**Calculated electron affinity, ionisation energy and band gap of films that contain aluminium**

We begin with a table of 14 films that contain aluminium and their electron affinity, ionisation energy and band gap. The values come from calculations with PBEsol+D3(BJ), carried out in GPAW 26.7.0. Before these calculations, the structures had been relaxed with another method, r2SCAN.

| crystal | crystal structure | film | electron affinity (eV) | ionisation energy (eV) | band gap (eV) |
|---|---|---|---|---|---|
| AlN(10-10) | P6_3/mmc | 17.2 Å | 2.71 | 4.6 | 1.89 |
| AlGaInAs3(10-10) | P6_3mc | 10.6 Å | 4.05 | 4.9 | 0.82 |
| AlInSbP(11-20) | R3m | 10.7 Å | 4.11 | 4.9 | 0.83 |
| Al2SbAs(11-20) | R3m | 10.5 Å | 4.49 | 5.0 | 0.53 |
| AlBN2(11-20) | P3m1 | 8.6 Å | 2.40 | 5.2 | 2.80 |
| Al3GaIn2As3P3(010) | Cm | 12.1 Å | 4.13 | 5.3 | 1.12 |
| AlGa2As2P(010) | Cm | 7.9 Å | 4.16 | 5.3 | 1.11 |
| AlIn2P3(010) | Cc | 10.5 Å | 3.91 | 5.3 | 1.44 |
| AlGaInN3(100) | P2_1 | 9.8 Å | 4.10 | 5.4 | 1.34 |
| Al2InP3(11-20) | P3m1 | 8.0 Å | 4.10 | 5.5 | 1.42 |
| Al3As2P(100) | I-4m2 | 4.0 Å | 3.58 | 5.6 | 2.05 |
| Al2GaAs2P(11-20) | P3m1 | 4.0 Å | 3.75 | 5.7 | 1.93 |
| Al4GaP5(100) | Imm2 | 7.8 Å | 4.32 | 5.7 | 1.37 |
| Al2O3(001) | C2/m | 10.9 Å | 3.70 | 6.6 | 2.89 |

The electron affinity ranges from 2.40 eV for AlBN2(11-20) to 4.49 eV for Al2SbAs(11-20). The band gap and the electron affinity tend to move in opposite directions: where the band gap is larger, the electron affinity is mostly smaller.

An exception is Al4GaP5(100). Its band gap (1.37 eV) is larger than that of AlGaInAs3(10-10) (0.82 eV), while its electron affinity (4.32 eV) is larger than that of AlGaInAs3(10-10) (4.05 eV). The 3 crystals that contain nitrogen have a mean electron affinity of 3.07 eV, while the others average 4.03 eV.